Calculated net spin moment per atom and degree of spin polarisation near the Fermi level of crystals that contain nitrogen

We calculated the net spin moment per atom and degree of spin polarisation near the Fermi level of 10 crystals that contain nitrogen. The calculations used PBE and were run in SIESTA.

| crystal | structure | net moment per atom (μB) | degree of spin polarisation (%) |
|---|---|---|---|
| NbMnN | I4_1md | 0.582 | 21.89 |
| Hf2TiCrN4 | P2/m | 0.191 | 8.25 |
| VMoN2 | P4/mmm | 0.174 | 17.36 |
| Nb2CrN3 | I4/mmm | 0.465 | 27.86 |
| Ti2CrN3 | Immm | 0.341 | 15.09 |
| Mn3GaN | Pm-3m | 0.669 | 26.57 |
| Fe3N | P6_322 | 1.595 | 49.74 |
| Ni4N | R-3m | 0.293 | 54.35 |
| HfTiNbVN4 | P2/m | 0.121 | 10.21 |
| Nb4CrN5 | C2/m | 0.242 | 11.12 |

The net spin moment per atom and the degree of spin polarisation near the Fermi level tend to rise together. A larger net spin moment per atom usually comes with a higher degree of spin polarisation near the Fermi level. An exception to the trend: NbMnN has a larger net spin moment per atom than Ni4N (0.582 μB against 0.293 μB), but a lower degree of spin polarisation near the Fermi level (21.89 % against 54.35 %). At the top of the range in net spin moment per atom is Fe3N, with 1.595 μB. At the bottom is HfTiNbVN4, with 0.121 μB.